### Band gap, ionisation energy and electron affinity across sheets that contain sulfur

I ran RPBE calculations in PySCF 2.15.1 on 6 sheets that contain sulfur, and the table below collects their band gap, ionisation energy and electron affinity. Structures had been relaxed with PBE prior to these runs.

| crystal | band gap (eV) | ionisation energy (eV) | electron affinity (eV) |
|---|---|---|---|
| HfSnS4 | 0.4 | 6.7 | 6.32 |
| Hf4PtSe2S8 | 1.1 | 6.0 | 4.92 |
| Hf4PtTeSeS8 | 0.3 | 5.2 | 4.92 |
| ZrSnS4 | 0.3 | 6.6 | 6.32 |
| NbReS4 | 1.2 | 5.6 | 4.45 |
| HfS2 | 1.5 | 6.6 | 5.13 |

I see a tendency for a larger electron affinity to go with a higher ionisation energy. It is not without exceptions. Compare Hf4PtTeSeS8 with NbReS4: Hf4PtTeSeS8 has the larger electron affinity (4.92 eV versus 4.45 eV), but an ionisation energy (5.2 eV) that is lower than that of NbReS4 (5.6 eV). Of all entries, HfSnS4 shows the highest ionisation energy, 6.7 eV. At the other end is Hf4PtTeSeS8, with 5.2 eV.